For 8 crystals with the cubic perovskite structure, the table gives the volume per atom and band gap that rev-vdW-DF2 calculations in CP2K yield. The formula alone fixes the mean atomic mass, so this column does not depend on the calculations.

| crystal | volume per atom (Å³) | mean atomic mass (u) | band gap (eV) |
|---|---|---|---|
| CaGeO3 | 10.9 | 32.1 | 0.201 |
| SrGeO3 | 11.6 | 41.6 | 0.000 |
| BaGeO3 | 12.8 | 51.6 | 0.000 |
| KTaO3 | 12.7 | 53.6 | 2.110 |
| PbTiO3 | 12.4 | 60.6 | 1.641 |
| CsGeCl3 | 29.7 | 62.4 | 1.015 |
| SnPbO3 | 14.2 | 74.8 | 0.649 |
| CsGeI3 | 42.5 | 117.2 | 0.643 |

The smallest volume per atom belongs to CaGeO3 (10.9 Å³), the largest volume per atom to CsGeI3 (42.5 Å³). When we move to crystals whose mean atomic mass is higher, the volume per atom mostly becomes larger too. The tendency does not hold for PbTiO3 and BaGeO3. Although PbTiO3 has a higher mean atomic mass (60.6 u against 51.6 u), its volume per atom is smaller than that of BaGeO3 (12.4 Å³ against 12.8 Å³).